## Crystals that contain mercury: band gap and effective electron mass

I computed band gap and effective electron mass for 17 crystals that contain mercury with r2SCAN+D3(BJ), using the unnamed plane-wave code. The results are in the table.

| crystal | band gap (eV) | electron mass (mₑ) |
|---|---|---|
| Zn3Hg3Te2Se3S (P31m) | 0.415 | 0.05 |
| Zn3Hg3TeSe3S2 (P31m) | 0.433 | 0.06 |
| MgHg4S5 (I-4m2) | 0.408 | 0.07 |
| Zn4Hg4SeS7 (P3m1) | 0.509 | 0.10 |
| MgHgTe2 (I-42d) | 1.303 | 0.13 |
| Cu6Hg3As4S12 (R3) | 0.607 | 0.14 |
| HgI2 (P4_2/nmc) | 1.507 | 0.21 |
| Hg3AsSe3SI (P6_3mc) | 1.623 | 0.24 |
| AgHgAsTe3 (Cc) | 0.865 | 0.34 |
| AgHgAsS3 (Cc) | 1.452 | 0.63 |
| HgH3CSO3 (C2/c) | 3.518 | 0.65 |
| HgH4C3I2N (P-1) | 2.501 | 1.17 |
| HgH4C3Br2N (P-1) | 2.786 | 1.40 |
| Hg3Bi2S2Cl8 (C2/m) | 3.396 | 1.44 |
| CdHg3O4 (Pm) | 0.728 | 1.64 |
| HgH4C3NCl2 (P-1) | 2.952 | 1.85 |
| AgHgAsO3 (Cc) | 1.913 | 2.09 |

The effective electron mass is largest for AgHgAsO3, with 2.09 mₑ, and smallest for Zn3Hg3Te2Se3S, with 0.05 mₑ. A larger effective electron mass tends to go with a larger band gap, though not in every case.

Compare CdHg3O4 and Hg3AsSe3SI. The effective electron mass of CdHg3O4 is larger (1.64 mₑ against 0.24 mₑ), but its band gap, 0.728 eV, is smaller than that of Hg3AsSe3SI, 1.623 eV. Crystals that contain nitrogen (3 of them) show a mean effective electron mass of 1.47 mₑ. The others show 0.56 mₑ.